### Density of states near the Fermi level, work function, mean nearest-neighbour distance and surface energy for a set of films that contain tantalum

I calculated density of states near the Fermi level, work function, mean nearest-neighbour distance and surface energy for 16 films that contain tantalum with PBE, using VASP. The results are collected in the table below.

| crystal | crystal structure | film | DOS within 0.2 eV of the Fermi level (states/eV per atom) | work function (eV) | mean nearest-neighbour distance (Å) | surface energy (J/m²) |
|---|---|---|---|---|---|---|
| Ta2Mo(001) | Fmmm | 20.4 Å | 0.97 | 4.68 | 2.716 | 2.494 |
| ZrTaMo(010) | Cmmm | 20.8 Å | 1.27 | 4.20 | 2.705 | 1.775 |
| TaNbMo3(11-20) | R3m | 6.8 Å | 1.09 | 4.62 | 2.692 | 2.784 |
| HfTaSi(010) | Amm2 | 5.3 Å | 0.66 | 3.90 | 2.649 | 2.109 |
| TaV(100) | P2_1/m | 11.0 Å | 1.58 | 3.74 | 2.622 | 2.576 |
| Ta2Si(101) | I4/mcm | 9.8 Å | 0.85 | 3.98 | 2.586 | 2.579 |
| Ta2Ni(101) | I4/mcm | 5.7 Å | 1.18 | 4.16 | 2.539 | 2.707 |
| TiTaSi4(110) | F222 | 6.3 Å | 0.66 | 4.20 | 2.454 | 2.424 |
| Hf2TaC3(001) | I4/mmm | 13.7 Å | 0.18 | 3.34 | 2.220 | 1.665 |
| TaNb2C3(001) | I4/mmm | 20.2 Å | 0.33 | 3.62 | 2.197 | 1.449 |
| Ta2NbC3(001) | I4/mmm | 20.2 Å | 0.31 | 3.77 | 2.197 | 1.389 |
| TaN(10-10) | NiAs type | 7.6 Å | 0.49 | 4.32 | 2.177 | 2.162 |
| TiTaNbC3(010) | Imm2 | 6.7 Å | 0.27 | 3.47 | 2.147 | 1.480 |
| TaC(11-20) | WC type | 6.1 Å | 0.50 | 3.97 | 2.123 | 2.486 |
| Ta2N(10-10) | CdI2 type | 5.4 Å | 0.98 | 4.07 | 2.099 | 2.999 |
| TaVO4(100) | Cmmm | 9.9 Å | 0.40 | 4.23 | 1.931 | 1.006 |

The highest surface energy in the table belongs to Ta2N(10-10) (2.999 J/m²), the lowest to TaVO4(100) (1.006 J/m²). As a rule, the surface energy is higher where the density of states near the Fermi level is higher, though not in every case. This does not hold for ZrTaMo(010) and Ta2Si(101). Although ZrTaMo(010) has the higher density of states near the Fermi level (1.27 states/eV per atom against 0.85 states/eV per atom), its surface energy of 1.775 J/m² is lower than that of Ta2Si(101), 2.579 J/m². Another exception concerns TaV(100) and Ta2N(10-10): TaV(100) has the higher density of states near the Fermi level (1.58 states/eV per atom against 0.98 states/eV per atom), yet its surface energy is lower than that of Ta2N(10-10) (2.576 J/m² against 2.999 J/m²). Among the entries, 5 crystals contain carbon. Their mean surface energy comes to 1.694 J/m², while the remaining crystals give 2.329 J/m².